## Point defects in crystals that contain zinc: calculated change in volume per atom, maximum gap near the Fermi level and distance to the site's neighbours

Calculations with the unnamed plane-wave code at the r2SCAN level supply the change in volume per atom, maximum gap near the Fermi level and distance to the site's neighbours of the 12 point defects in crystals that contain zinc assembled in the table.

| crystal | crystal structure | defect | change in volume (%) | max. gap near the Fermi level (eV) | mean distance to neighbours (Å) |
|---|---|---|---|---|---|
| Zn3Ga2Se6 | R3 | Li-doped, cell of 33 atoms | 0.1 | 1.7 | 2.479 |
| ZnTe | zinc blende | 6.25% Cd | 1.3 | 1.7 | 2.801 |
| MgZnCd2S4 | Pm | 12.5% Cl | 2.4 | 1.9 | 2.642 |
| Zn2CdTe3 | P3m1 | Cu-doped, cell of 24 atoms | −1.4 | 1.3 | 2.593 |
| ZnGeO3 | Pnma | P-doped, cell of 40 atoms | 4.5 | 0.9 | 2.270 |
| MgZn5S6 | Cm | Ga-doped, cell of 36 atoms | 1.2 | 2.4 | 2.449 |
| ZnF2 | Pbcn | 25% Cu | −0.5 | 1.6 | 2.029 |
| Zn4Cd2Te3S3 | Cm | In-doped, cell of 36 atoms | 0.9 | 1.0 | 2.710 |
| MgZnO2 | Pmn2_1 | Ag-doped, cell of 32 atoms | 2.0 | 1.6 | 2.211 |
| ZnGeP2 | I-42d | Cu-doped, cell of 40 atoms | −0.7 | 1.3 | 2.268 |
| ZnO | zinc blende | Pb-doped, cell of 32 atoms | 3.6 | 1.6 | 2.315 |
| ZnSiP2 | I-42d | Sb-doped, cell of 40 atoms | 2.1 | 0.7 | 2.675 |

At one end of the range of distances to the site's neighbours stands ZnTe with 6.25% Cd with 2.801 Å, at the other ZnF2 with 25% Cu with 2.029 Å. The distances to the site's neighbours do not follow the changes in volume per atom in any recognisable way across these crystals. Averaged over the 3 crystals that contain tellurium, the distance to the site's neighbours is 2.701 Å, while the other crystals average 2.371 Å.